# Table of ionisation energy and minimum direct gap for films with (110) faces

This entry lists 14 films with (110) faces together with their ionisation energy and minimum direct gap, which I obtained from HSE06@PBE calculations in GPAW. The crystal structures were relaxed beforehand with PBE, not with the method used here.

\begin{tabular}{lrrrr}
\hline
crystal & crystal structure & film & ionisation energy (eV) & minimum direct gap (eV) \\
\hline
GaSb(110) & – & 9 Å, Sb at the surface & 4.82 & 1.3 \\
GaAs(110) & zinc blende & 6.1 Å & 5.37 & 1.6 \\
SnPb2S3(110) & I4/mmm & 11.9 Å & 4.70 & 1.6 \\
CdSe(110) & – & 9 Å, Se at the surface & 6.29 & 2.1 \\
MgSe(110) & rock salt & 7.8 Å & 5.75 & 2.2 \\
ZnTe(110) & zinc blende & 6.6 Å & 5.75 & 2.5 \\
BaSe(110) & rock salt & 9.4 Å & 4.57 & 2.9 \\
ZnS(110) & zinc blende & 15.4 Å & 6.90 & 3.3 \\
SiO2(110) & C222\_1 & 13.2 Å & 7.89 & 3.5 \\
CsI(110) & rock salt & 11.1 Å & 5.85 & 4.4 \\
LiI(110) & – & 11 Å, I at the surface & 6.41 & 4.5 \\
Ta2O5(110) & Cmmm & 3.7 Å & 8.02 & 4.7 \\
CdF2(110) & fluorite & 5.8 Å & 8.90 & 4.9 \\
RbKCl2(110) & P4/mmm & 9.8 Å & 7.08 & 6.0 \\
\hline
\end{tabular}

In this set the ionisation energy is lowest for BaSe(110) (4.57 eV) and highest for CdF2(110) (8.90 eV). Where the ionisation energy is higher, the minimum direct gap tends to be larger too, with some exceptions. Compare GaAs(110) with BaSe(110): the first has the higher ionisation energy (5.37 eV against 4.57 eV) and still the smaller minimum direct gap (1.6 eV against 2.9 eV).